**Films that contain oxygen and their calculated band gap and electron affinity**

We consider 9 films that contain oxygen. Their band gap and electron affinity, given in the table, are results of rev-vdW-DF2 calculations carried out in CP2K 2026.2. Before these calculations, the structures were relaxed with a different method, PBEsol.

| crystal | crystal structure | film | band gap (eV) | electron affinity (eV) |
|---|---|---|---|---|
| Y2Si2O7(010) | P2_1/c | 10.8 Å | 4.076 | 2.7 |
| NaTaO3(11-20) | R3c | 5.5 Å | 3.904 | 2.1 |
| ZrHfO4(100) | Pmmn | 7.1 Å | 3.488 | 2.7 |
| HfO2(100) | P4_2/nmc | 8.9 Å | 3.266 | 2.1 |
| BaCaCu2O3(100) | – | 13 Å, Ca at the surface | 1.581 | 2.8 |
| ZnSb2O6(100) | P4_2/mnm | 7.0 Å | 1.525 | 6.9 |
| Ba3In2O6(101) | I4/mmm | 4.1 Å | 1.192 | 3.4 |
| In2O3(110) | C2/m | 12.7 Å | 0.922 | 5.4 |
| GaInO3(001) | C2/m | 5.9 Å | 0.752 | 6.1 |

- Grouping the table, we obtain a mean electron affinity of 5.0 eV for the 3 crystals that contain indium and of 3.2 eV for all others.
- A larger band gap is generally accompanied by a smaller electron affinity in this table.
- The tendency does not hold in every case. Compare Y2Si2O7(010) and HfO2(100): the former has the larger band gap (4.076 eV against 3.266 eV), but its electron affinity is larger (2.7 eV against 2.1 eV).